For 9 crystals of space group P2 that contain oxygen, the lattice parameter b and density given below were calculated with LDA using VASP 6.6.1.

| crystal | b (Å) | density (g/cm³) |
|---|---|---|
| HfSiSnO6 | 6.28 | 3.96 |
| ZrSiGeO6 | 6.10 | 2.96 |
| FeSiGeO6 | 5.98 | 2.93 |
| SiGeSnO6 | 5.96 | 3.44 |
| GaSiGeO6 | 5.93 | 3.06 |
| ZnCdW2O8 | 5.77 | 8.16 |
| MgCdW2O8 | 5.74 | 7.65 |
| Hf2TiSnO8 | 5.50 | 6.95 |
| LuYTa2O8 | 5.30 | 9.07 |

A larger lattice parameter b tends to go with a lower density in this table. For HfSiSnO6 and FeSiGeO6, the lattice parameter b is 6.28 Å and 5.98 Å, and the density is 3.96 g/cm³ and 2.93 g/cm³. Here the crystal with the larger lattice parameter b has the higher density, against the tendency. A mean density of 3.27 g/cm³ holds for the 5 crystals that contain silicon, against 7.96 g/cm³ for the rest. The highest density belongs to LuYTa2O8, at 9.07 g/cm³. The lowest belongs to FeSiGeO6, at 2.93 g/cm³.